This table holds Young's modulus, Poisson's ratio, elastic constant C11 and mean nearest-neighbour distance for 8 elemental crystals. The values come from r2SCAN+D3(BJ) calculations run in VASP 6.6.1.

\begin{tabular}{lrrrrr}
\hline
crystal & structure & Young's modulus (GPa) & Poisson's ratio & C11 (GPa) & mean nearest-neighbour distance (Å) \\
\hline
Au & fcc & 63.0 & 0.4373 & 184 & 2.9011 \\
Ag & fcc & 92.3 & 0.3660 & 138 & 2.8801 \\
Al & hcp & 89.8 & 0.3391 & 152 & 2.8035 \\
K & bcc & 3.6 & 0.3343 & 4 & 4.5837 \\
Al & fcc & 125.3 & 0.2826 & 153 & 2.8035 \\
Se & P3\_221 & 27.6 & 0.2621 & 21 & 2.3837 \\
As & R-3m & 78.0 & 0.2075 & 146 & 2.5152 \\
Be & hcp & 361.0 & 0.0353 & 345 & 2.1946 \\
\hline
\end{tabular}

There is a tendency for the Young's modulus to be higher in crystals whose elastic constant C11 is higher. An exception appears with Au (elastic constant C11 184 GPa, Young's modulus 63.0 GPa) and Ag (elastic constant C11 138 GPa, Young's modulus 92.3 GPa): the crystal with the higher elastic constant C11, Au, has the lower Young's modulus. No crystal here exceeds the elastic constant C11 of Be, which is 345 GPa, and none falls below that of K, which is 4 GPa.